Listed are 14 crystals that contain lithium with their volume per atom and formation energy, all computed at the vdW-DF-C09 level in SIESTA.

| crystal | structure | volume per atom (Å³) | formation energy (eV/atom) |
|---|---|---|---|
| Li2SiTe3 | Imm2 | 29.5 | -0.472 |
| LiLa2Ag3 | R-3m | 22.1 | -0.156 |
| Li2SnTe3 | Imm2 | 32.3 | -0.527 |
| SrLi4Pb3N4 | I-42m | 17.5 | -0.213 |
| Li2InAg | F-43m | 17.2 | -0.272 |
| LiAsBr4 | R-3m | 24.2 | -0.951 |
| Li2PdH2 | I4/mmm | 9.7 | -0.477 |
| LiH2N | P4_2/ncm | 7.1 | -0.654 |
| LiBiBr4 | R-3m | 27.4 | -1.106 |
| LiIn2AgTe4 | I-4 | 33.4 | -0.353 |
| Li2TaSbO6 | R3 | 10.6 | -2.326 |
| LiSbBr4 | R-3m | 26.5 | -1.033 |
| LiH2N | I-4 | 7.8 | -0.671 |
| LiMo3Se6 | P-3m1 | 18.9 | -0.543 |

Of these crystals, LiIn2AgTe4 has the largest volume per atom, at 33.4 Å³, and LiH2N (P4_2/ncm) the smallest volume per atom, at 7.1 Å³. In this table, the volume per atom does not follow the formation energy in any clear way. Li2SiTe3 and Li2PdH2 have nearly the same formation energy (-0.472 eV/atom and -0.477 eV/atom) but clearly different volume per atom (29.5 Å³ and 9.7 Å³).